The table below lists Fermi velocity and volume per atom for 10 crystals that contain tungsten, all calculated with MS2 in GPAW 26.7.0.

```
crystal	structure	mean Fermi velocity (×10⁵ m/s)	volume per atom (Å³)
WN	WC type	7.270	10.07
WS	WC type	5.973	14.19
RuWCN	Pmm2	3.137	10.00
WC	NiAs type	4.258	10.36
TiAl2W	Cmmm	4.378	15.37
Re2W	I4/mmm	6.788	14.95
WMo2	I4/mmm	7.056	15.53
TaW	R-3m	5.828	16.96
WMo	CsCl type	6.450	15.53
TaW	Cmmm	6.641	16.44
```

There's no obvious connection between Fermi velocity and volume per atom in these numbers. Of all entries, WN shows the highest Fermi velocity, 7.270 ×10⁵ m/s, and RuWCN the lowest, 3.137 ×10⁵ m/s.